### Films with (100) faces: density of states near the Fermi level and maximum atomic spin moment

Below are density of states near the Fermi level and maximum atomic spin moment for 7 films with (100) faces. They come from calculations with PBE, carried out in FLEUR MaX-R8.1. The structures used here come from earlier relaxations with PBEsol.

| crystal | crystal structure | film | DOS within 0.2 eV of the Fermi level (states/eV per atom) | max. spin moment of an atom (μB) |
|---|---|---|---|---|
| CoRh(100) | – | 8 Å, Co at the surface | 1.40 | 1.928 |
| CoIr2(100) | Immm | 6.7 Å | 1.30 | 1.691 |
| Fe3CoRu(100) | – | 11 Å, Ru at the surface | 1.19 | 2.518 |
| FeCo3(100) | P2/m | 8.4 Å | 1.08 | 2.825 |
| CoCu4(100) | C2/m | 14.6 Å | 0.76 | 1.595 |
| Fe4Co(100) | – | 11 Å, Fe at the surface | 0.70 | 2.767 |
| Nb2Mo3Si10(100) | – | 8 Å, Nb at the surface | 0.62 | 0.001 |

Sorting by maximum atomic spin moment does not bring the densities of states near the Fermi level into any recognisable order. The density of states near the Fermi level is highest for CoRh(100), with 1.40 states/eV per atom, and lowest for Nb2Mo3Si10(100), with 0.62 states/eV per atom.